Here we have 13 crystals that contain fluorine, and the table gives their band gap, net spin moment per atom and mean nearest-neighbour distance as we calculate them with r2SCAN in VASP.

\begin{tabular}{lrrrr}
\hline
crystal & structure & band gap (eV) & net moment per atom (μB) & mean nearest-neighbour distance (Å) \\
\hline
NiF2 & P4\_2/mnm & 2.992 & 0.000 & 1.99 \\
Ba2FeF6 & I4/mmm & 0.986 & 0.445 & 2.27 \\
FeF3 & ReO3 type & 1.072 & 1.250 & 1.93 \\
Cs4Ni3HgF12 & R-3m & 2.134 & 0.300 & 2.24 \\
CoF3 & ReO3 type & 0.000 & 1.000 & 1.90 \\
Li2CuF4 & P2\_1/c & 1.810 & 0.143 & 1.92 \\
CsNiF3 & cubic perovskite & 2.984 & 0.000 & 2.26 \\
CaMnSbF & P4/nmm & 0.680 & 0.000 & 2.56 \\
K4Mg3NiF12 & Im-3m & 3.640 & 0.100 & 2.15 \\
LiCu2F6 & P321 & 0.000 & 0.333 & 1.87 \\
LiVMnF6 & P4\_2nm & 0.000 & 0.778 & 1.97 \\
K2CuF4 & P2\_1/c & 2.235 & 0.143 & 2.10 \\
RbNiF3 & cubic perovskite & 3.135 & 0.000 & 2.20 \\
\hline
\end{tabular}

Among these crystals, 5 contain nickel. Their net spin moment per atom averages 0.080 μB, compared with 0.511 μB for the others. The table shows a clear tendency. Crystals whose band gap is larger mostly have a net spin moment per atom that is smaller. One exception shows up with FeF3 and LiCu2F6: FeF3 has the larger band gap (1.072 eV against 0.000 eV), and still its net spin moment per atom is larger, 1.250 μB against 0.333 μB.